A table of volume per atom, band gap and lattice parameter c for crystals of space group P-6

Here we have 6 crystals of space group P-6, and for each one the volume per atom, band gap and lattice parameter c were calculated with WC, using Quantum ESPRESSO.

| crystal | volume per atom (Å³) | band gap (eV) | c (Å) |
|---|---|---|---|
| La2I3Br3 | 33.82 | 2.7 | 4.544 |
| La2Br3Cl3 | 27.93 | 3.6 | 4.385 |
| La2Br3F3 | 21.38 | 3.6 | 4.003 |
| TaNbC2 | 12.02 | 0.0 | 5.996 |
| TaRuC2 | 11.09 | 0.0 | 5.634 |
| TaVC2 | 10.52 | 0.0 | 5.827 |

TaNbC2 comes out with the largest lattice parameter c in the table, 5.996 Å, while La2Br3F3 has the smallest, 4.003 Å. Looking across the table, a larger band gap tends to come with a smaller lattice parameter c. Compared with measurement, band gaps from WC usually come out too small.